Crystals that contain sodium: minimum direct gap, effective hole mass, density and effective electron mass

The table below gives the minimum direct gap, effective hole mass, density and effective electron mass of 10 crystals that contain sodium. All values come from PBE+D3(BJ) calculations carried out in VASP.

```
crystal              minimum direct gap (eV)  hole mass (mₑ)  density (g/cm³)  electron mass (mₑ)
NaAuICl (Pmm2)                           1.3             1.1            5.981               0.237
Na3HI2 (P4/mmm)                          3.9             1.4            2.908               0.632
NaBiAsBr (R3m)                           1.0             0.4            5.796               0.310
NaBH4O4 (P2_1/c)                         5.1             6.3            1.975               0.548
NaPBr4 (Cmcm)                            1.6             1.5            3.155               1.264
Na2CaH2Cl2 (P4/mmm)                      2.6             1.1            1.675               0.620
Na2Tl2Br2O (I4/mmm)                      0.7             0.6            5.186               0.609
NaGaBr4 (Cmcm)                           3.5             2.0            3.433               0.541
K2NaCl3 (I4/mmm)                         5.0             1.9            2.055               0.442
NaNbSb2O6 (P4mm)                         1.2             1.1            5.249               0.577
```

NaAuICl shows the highest density in the table (5.981 g/cm³), while Na2CaH2Cl2 shows the lowest (1.675 g/cm³). As a rule, though not without exception, the crystals with the larger minimum direct gap show the lower density. Compare NaAuICl with Na2Tl2Br2O. The minimum direct gap of NaAuICl is larger (1.3 eV against 0.7 eV), while its density is higher (5.981 g/cm³ against 5.186 g/cm³). A mean density of 2.186 g/cm³ characterizes the 3 crystals that contain hydrogen, compared with 4.408 g/cm³ for the others.